The table below gives calculated maximum zone-centre phonon frequency without LO shift, mean nearest-neighbour distance, refractive index and minimum optical phonon frequency for 7 crystals that contain titanium, obtained with PBE as implemented in VASP 6.6.1.

| crystal | structure | max. phonon at Γ, no LO shift (cm⁻¹) | mean nearest-neighbour distance (Å) | long-wavelength refractive index | min. optical phonon at Γ (cm⁻¹) |
|---|---|---|---|---|---|
| Cs2TiCl6 | Fm-3m | 312.21 | 2.6728 | 1.723 | 42.4 |
| Sr2TiO4 | I4/mmm | 536.87 | 2.1258 | 2.236 | 102.2 |
| SrCaTi2O6 | P4mm | 801.65 | 2.0309 | 2.390 | 44.1 |
| HfTiO4 | P-42_1m | 777.23 | 1.9859 | 2.467 | −43.9 |
| HfTiO4 | Cmmm | 776.62 | 2.0024 | 2.484 | −191.3 |
| SrTiO3 | Imma | 790.03 | 2.1062 | 2.520 | −132.6 |
| TiO2 | P2_1/c | 759.47 | 1.9154 | 2.750 | 129.8 |

The values of mean nearest-neighbour distance span from 1.9154 Å (TiO2) up to 2.6728 Å (Cs2TiCl6). Crystals with a higher refractive index generally have a smaller mean nearest-neighbour distance, although the pattern is not without exceptions. The trend does not hold for SrTiO3 and HfTiO4 (P-42_1m). Although SrTiO3 has the higher refractive index of the two (2.520 versus 2.467), its mean nearest-neighbour distance of 2.1062 Å is larger than that of HfTiO4 (P-42_1m) (1.9859 Å).

Phonon frequencies are listed as real numbers, with imaginary frequencies recorded as negative values. Any negative value therefore marks a structure that is not stable in this form.